**Calculated shear modulus, elastic constant C33 and Poisson's ratio of crystals that contain tantalum**

The table that follows reports the shear modulus, elastic constant C33 and Poisson's ratio of 14 crystals that contain tantalum, each calculated with PBEsol in the unnamed code.

| crystal | shear modulus (GPa) | C33 (GPa) | Poisson's ratio |
|---|---|---|---|
| Ta2Al3Cu (R-3m) | 128.6 | 373.27 | 0.2015 |
| Ta4NbN5 (P-6m2) | 253.3 | 849.29 | 0.2142 |
| TaNb2N3 (R32) | 237.3 | 825.50 | 0.2208 |
| TaNbV2C4 (P4/mmm) | 216.9 | 707.31 | 0.2246 |
| TaMoC2 (P-3m1) | 205.2 | 680.37 | 0.2459 |
| TaVC2 (P-3m1) | 181.6 | 652.48 | 0.2493 |
| TaNb2WC2 (P3m1) | 133.7 | 491.20 | 0.2844 |
| TiTaAlMo (P4mm) | 78.8 | 235.10 | 0.2982 |
| TiTaAlRu (P4mm) | 65.4 | 158.59 | 0.3195 |
| TiTaCu (P4/nmm) | 66.3 | 244.47 | 0.3197 |
| TaWGe (I4mm) | 81.1 | 400.50 | 0.3381 |
| TaWGe (P3m1) | 64.9 | 280.02 | 0.3389 |
| Ta2AlRu3 (P4/mmm) | 89.5 | 383.15 | 0.3425 |
| TiTaAg2 (P-6m2) | 45.5 | 252.30 | 0.3581 |

The Poisson's ratio ranges from 0.2015 for Ta2Al3Cu up to 0.3581 for TiTaAg2. There is a broad tendency for the Poisson's ratio to be lower in crystals whose shear modulus is higher. An exception is Ta2AlRu3: its shear modulus is higher than that of TiTaAlRu (89.5 GPa against 65.4 GPa), yet its Poisson's ratio is higher (0.3425 against 0.3195). The mean Poisson's ratio is 0.2360 among the 4 crystals that contain niobium and 0.3012 among the rest.